For this exercise I calculated the band gap and mean nearest-neighbour distance of 9 sheets that contain gallium with r2SCAN+rVV10, running the unnamed code, and collected the results in the table below.

| crystal | form | band gap (eV) | mean nearest-neighbour distance (Å) |
|---|---|---|---|
| Li3AlGa2S6 | single layer | 3.2 | 2.3202 |
| Li3Ga2InS6 | single layer | 2.9 | 2.3472 |
| Li3ScGa2S6 | single layer | 2.8 | 2.3404 |
| Ga3SeS2 | 2 layers | 2.3 | 2.3522 |
| GaIn5S6 | single layer | 2.3 | 2.4673 |
| GaInSe2 | 3 layers | 1.5 | 2.5135 |
| Li3Ga2FeS6 | single layer | 1.0 | 2.3261 |
| Ga2Bi2Te2SeS3 | single layer | 0.5 | 2.6127 |
| Al3GaSbN3 | single layer | 0.0 | 2.0074 |

The mean nearest-neighbour distance ranges from 2.0074 Å for Al3GaSbN3 up to 2.6127 Å for Ga2Bi2Te2SeS3. The band gap and mean nearest-neighbour distance columns show no clear relation to each other.